### Data set: outward shift of the neighbours, defect formation energy and maximum shift of a host atom of point defects in crystals that contain sulfur

This data set lists the outward shift of the neighbours, defect formation energy and maximum shift of a host atom of 7 point defects in crystals that contain sulfur. All values were calculated with MACE-MPA-0 in MACE.

<table>
<tr><th>crystal</th><th>crystal structure</th><th>defect</th><th>mean outward shift of neighbours (Å)</th><th>defect formation energy (eV)</th><th>max. shift of a host atom (Å)</th></tr>
<tr><td>Pb4TeSeS2</td><td>R3m</td><td>Se-on-Te antisite, cell of 32 atoms</td><td>-0.09</td><td>-0.275</td><td>0.155</td></tr>
<tr><td>Pt3Bi2S2</td><td>I2_13</td><td>S vacancy, cell of 27 atoms</td><td>-0.20</td><td>2.088</td><td>0.308</td></tr>
<tr><td>In2SeS</td><td>–</td><td>In vacancy (next to 1 In and 3 S), sheet, cell of 35 atoms</td><td>0.15</td><td>2.772</td><td>1.017</td></tr>
<tr><td>MoSeS</td><td>–</td><td>S vacancy, sheet, cell of 35 atoms</td><td>0.03</td><td>2.772</td><td>0.050</td></tr>
<tr><td>TlBiS2</td><td>R-3m</td><td>S-on-Bi antisite, cell of 28 atoms</td><td>-0.10</td><td>2.775</td><td>0.498</td></tr>
<tr><td>Zn3Cd3SeS5</td><td>P3m1</td><td>Cd vacancy (site 1 of 3), cell of 35 atoms</td><td>-0.17</td><td>3.004</td><td>0.203</td></tr>
<tr><td>ScBiSO2</td><td>P-6m2</td><td>O vacancy (4-fold site), cell of 29 atoms</td><td>-0.06</td><td>3.727</td><td>0.136</td></tr>
</table>

The values of maximum shift of a host atom span from 0.050 Å (the S vacancy in MoSeS) up to 1.017 Å (the In vacancy in In2SeS). There is no discernible trend connecting maximum shift of a host atom with outward shift of the neighbours in this set.

The defects are treated as neutral. Atoms added or removed are taken from or returned to the pure elements.